Table of mean nearest-neighbour distance and density for crystals that contain selenium

For 11 crystals that contain selenium, the mean nearest-neighbour distance and density were calculated with SevenNet-l3i5 using SevenNet 0.13.0. The results are collected in the following table. The mean atomic mass is obtained from the formula of each compound and is therefore not an outcome of the calculations.

| crystal | mean nearest-neighbour distance (Å) | density (g/cm³) | mean atomic mass (u) |
|---|---|---|---|
| Zn6SeS5 (P3m1) | 2.368 | 4.200 | 52.6 |
| Zn2SeS (Pmn2_1) | 2.393 | 4.570 | 60.4 |
| Ni2SeS (P-6m2) | 2.429 | 6.608 | 57.1 |
| InCuSe2 (Pmn2_1) | 2.486 | 5.454 | 84.1 |
| In2CuAgSe4 (I-4) | 2.530 | 5.475 | 89.6 |
| Al5CuSe8 (F-43m) | 2.463 | 4.589 | 59.3 |
| Mg8Se5S3 (R3m) | 2.526 | 2.793 | 42.8 |
| Zn4HgTeSe4 (Imm2) | 2.538 | 5.751 | 90.6 |
| AlGaAg2Se4 (I-4) | 2.495 | 5.090 | 78.5 |
| Zn5HgSe6 (Pm) | 2.501 | 5.593 | 83.4 |
| Sn5Se3S2 (C2/m) | 2.952 | 5.584 | 89.5 |

The largest mean nearest-neighbour distance in the table belongs to Sn5Se3S2 (2.952 Å), whereas the smallest mean nearest-neighbour distance is found for Zn6SeS5 (2.368 Å). As a rule, though not without exceptions, a larger mean nearest-neighbour distance is accompanied by a higher mean atomic mass. The trend does not hold for all pairs. The mean nearest-neighbour distance of Mg8Se5S3 is larger than that of Zn2SeS (2.526 Å against 2.393 Å), but its mean atomic mass is lower (42.8 u against 60.4 u). With a mean nearest-neighbour distance of 2.486 Å, InCuSe2 is nearly matched by Al5CuSe8 (2.463 Å) in this respect, yet the mean atomic mass differs markedly, being 84.1 u for InCuSe2 and 59.3 u for Al5CuSe8.